### Calculated density of states near the Fermi level and defect formation energy of point defects in crystals that contain titanium

We report the density of states near the Fermi level and defect formation energy of 8 point defects in crystals that contain titanium. The values were obtained from r2SCAN calculations in GPAW.

| crystal | crystal structure | defect | DOS within 0.4 eV of the Fermi level (states/eV per atom) | defect formation energy (eV) |
|---|---|---|---|---|
| HfTiN | Cmmm | Ti-on-Hf antisite, cell of 24 atoms | 0.5 | 0.03 |
| Ti3Co3Si2Ge | P-62m | Ge-on-Si antisite, cell of 27 atoms | 0.6 | 0.51 |
| TiTaWN3 | P3m1 | W-on-Ti antisite, cell of 24 atoms | 0.2 | 2.57 |
| TiNbC2 | P4/mmm | B interstitial, cell of 33 atoms | 0.3 | 2.72 |
| ZrHfTi2Si8 | Pm | Ti vacancy (site 2 of 2), cell of 23 atoms | 0.3 | 3.26 |
| Ti | fcc | Ti interstitial, cell of 28 atoms | 1.4 | 3.35 |
| Ti6Al16Ir7 | Fm-3m | Ti-on-Ir antisite (site 2 of 2), cell of 29 atoms | 0.5 | 3.81 |
| TiB2 | P6/mmm | C interstitial, cell of 25 atoms | 0.2 | 6.35 |

The data give no clear sign that the defect formation energy depends on the density of states near the Fermi level. Only neutral defects are treated. The energies assume that atoms are exchanged with the pure elements.